We calculated the distance to the site's neighbours and change in volume per atom of 9 point defects in crystals that contain tantalum. The method was PBE. The program was VASP. The results are collected in the table below.

| crystal | crystal structure | defect | mean distance to neighbours (Å) | change in volume (%) |
|---|---|---|---|---|
| TaSiC2 | P3m1 | 16.7% V | 1.97 | -1.91 |
| TaAlO4 | I4_1md | Si-doped, cell of 36 atoms | 1.85 | -1.02 |
| Li2TaNbO6 | R-3 | W-doped, cell of 40 atoms | 1.95 | 0.03 |
| TiTa3C4 | Pm-3m | 25% W | 2.24 | 0.14 |
| TaNbAl2O8 | Cm | N-doped, cell of 36 atoms | 1.91 | 0.60 |
| TaNbN2 | Pmm2 | 25% O | 2.27 | 0.97 |
| TaNb2V3N6 | P-6m2 | 16.7% C | 2.20 | 1.00 |
| TaNb | P4/nmm | 12.5% Hf | 2.93 | 1.13 |
| Ta2Si3C5 | R3m | As-doped, cell of 30 atoms | 2.39 | 4.05 |

The change in volume per atom and the distance to the site's neighbours tend to move together. Where the change in volume per atom is larger, the distance to the site's neighbours is usually larger too. A few crystals may not follow this. The trend has exceptions, and N-doped TaNbAl2O8 and TaSiC2 with 16.7% V are one example. N-doped TaNbAl2O8 has a larger change in volume per atom than TaSiC2 with 16.7% V (0.60 % versus -1.91 %). Still, the distance to the site's neighbours of N-doped TaNbAl2O8 is smaller (1.91 Å versus 1.97 Å). Which crystal has the largest distance to the site's neighbours? The answer is TaNb with 12.5% Hf, with 2.93 Å. The smallest distance to the site's neighbours is found for Si-doped TaAlO4, with 1.85 Å. Now split the table into two groups. 3 crystals contain oxygen. Their mean distance to the site's neighbours is 1.90 Å. The remaining crystals have a mean distance to the site's neighbours of 2.33 Å.